**Computed effective electron mass and band gap for crystals that contain germanium**

We calculated the effective electron mass and band gap of 9 crystals that contain germanium with PBEsol+D3, running the calculations in GPAW 26.7.0. The table gathers the results. Before these calculations, the crystal structures had been relaxed with a different method, PBE. The mean atomic mass is listed for convenience. It is taken from the formula, not from the calculations.

| crystal | electron mass (mₑ) | band gap (eV) | mean atomic mass (u) |
|---|---|---|---|
| Si3Ge3N8 (Imm2) | 0.370 | 1.999 | 29.6 |
| Mg2SiGeN4 (Pc) | 0.287 | 3.162 | 25.7 |
| Mg3ZnSi2Ge2N8 (P1) | 0.268 | 2.892 | 28.2 |
| MgZn3Si2Ge2N8 (P1) | 0.255 | 2.687 | 33.4 |
| Zn2SiGeN4 (Pc) | 0.239 | 2.424 | 35.9 |
| SiGeSn2O8 (Pm) | 0.201 | 0.921 | 38.8 |
| SiGe4SnN8 (P1) | 0.198 | 1.288 | 39.2 |
| Ge3SnO8 (Cmmm) | 0.178 | 0.767 | 38.7 |
| Ge2SnN4 (Cc) | 0.127 | 0.566 | 45.7 |

Scanning the effective electron mass column, you will find the largest value for Si3Ge3N8, at 0.370 mₑ, and the smallest for Ge2SnN4, at 0.127 mₑ. There is a tendency here, though not a strict law. A higher mean atomic mass generally goes with a smaller effective electron mass. Si3Ge3N8 and Mg2SiGeN4 run against this tendency. Si3Ge3N8 has the higher mean atomic mass of the two (29.6 u and 25.7 u), while its effective electron mass is larger (0.370 mₑ and 0.287 mₑ). Splitting the table helps here. Crystals that contain tin, 4 in all, average 0.176 mₑ in effective electron mass, and the rest average 0.284 mₑ.